## Band gap and mean nearest-neighbour distance for crystals that contain tin

Calculated values (HSE06, VASP) of the band gap and mean nearest-neighbour distance are tabulated for 18 crystals that contain tin. Values of mean atomic mass follow directly from the chemical formula.

| crystal | structure | mean atomic mass (u) | band gap (eV) | mean nearest-neighbour distance (Å) |
|---|---|---|---|---|
| SnPb5S6 | C2/m | 112.26 | 0.6 | 2.946 |
| ZnSnSb2 | I-42d | 106.90 | 0.5 | 2.698 |
| SiSn | zinc blende | 73.40 | 1.2 | 2.600 |
| ZnIn2SnP4 | Pmm2 | 67.20 | 1.1 | 2.468 |
| ZnSnAsP | I2_12_12_1 | 72.50 | 1.2 | 2.454 |
| Cu2HgSnSe3S | Cm | 89.42 | 0.5 | 2.418 |
| CdCu2SnSe2S2 | Amm2 | 72.53 | 1.0 | 2.412 |
| SrSnO3 | cubic perovskite | 50.87 | 3.2 | 2.198 |
| Sn2SO3 | R-3m | 52.91 | 3.2 | 2.169 |
| Ba2TiSnO6 | Fm-3m | 53.72 | 4.6 | 2.163 |
| Sr2TiSnO6 | Fm-3m | 43.78 | 4.9 | 2.127 |
| CaSnO3 | I4/mcm | 41.36 | 4.1 | 2.122 |
| SnO2 | Pa-3 | 50.24 | 2.6 | 2.080 |
| ZrSnO4 | Pmm2 | 45.66 | 3.9 | 2.070 |
| HfSnO4 | I4_1/a | 60.20 | 5.0 | 1.997 |
| SiSn3O8 | P3 | 42.68 | 4.2 | 1.791 |
| SiSn3O8 | P3m1 | 42.68 | 3.9 | 1.776 |
| SnSiO4 | P6_3 | 35.13 | 5.1 | 1.663 |

Mean nearest-neighbour distance: maximum for SnPb5S6 (2.946 Å), minimum for SnSiO4 (1.663 Å). Where the mean nearest-neighbour distance is larger, the mean atomic mass is mostly higher too. Sr2TiSnO6 and HfSnO4 run against this. Sr2TiSnO6 has the larger mean nearest-neighbour distance (2.127 Å against 1.997 Å), but its mean atomic mass, 43.78 u, is lower than the 60.20 u of HfSnO4.